The table holds 9 crystals of three elements. It lists their onset of strong absorption and median optical transition energy. VASP 6.6.1 was used to compute these with r2SCAN (shifted to the G0W0@HSE06 gap). The mean atomic mass does not come from the calculations. The formula fixes it.

```
crystal                   onset of absorption above 10 per μm (eV)  median optical transition energy (eV)  mean atomic mass (u)
TiGeO4 (I-4)                                                   8.4                                  12.25                    31
YAlO3 (cubic perovskite)                                       7.0                                  11.45                    33
SiC2N4 (Pn-3m)                                                 7.7                                   9.92                    15
LaSO (Cmce)                                                    5.2                                   9.11                    62
Si2PN3 (P2_1)                                                  4.1                                   7.94                    22
CaAg2S2 (P-3m1)                                                3.6                                   6.70                    64
Ge2PN3 (P2_1)                                                  2.9                                   6.11                    36
InAgSe2 (I-42d)                                                2.3                                   5.18                    95
Ge3Te2Se (I4/mmm)                                              0.6                                   1.32                    92
```

Of all crystals here, TiGeO4 has the highest median optical transition energy. Its value is 12.25 eV. The lowest median optical transition energy is that of Ge3Te2Se, at 1.32 eV. The onset of strong absorption mostly grows with the median optical transition energy. A few crystals may break this pattern. YAlO3 and SiC2N4 go against this tendency. YAlO3 has the higher median optical transition energy, 11.45 eV against 9.92 eV. Yet its onset of strong absorption is lower, 7.0 eV against 7.7 eV. Among the crystals here, 3 contain oxygen. For these, the median optical transition energy averages 10.94 eV. For all others it averages 6.20 eV.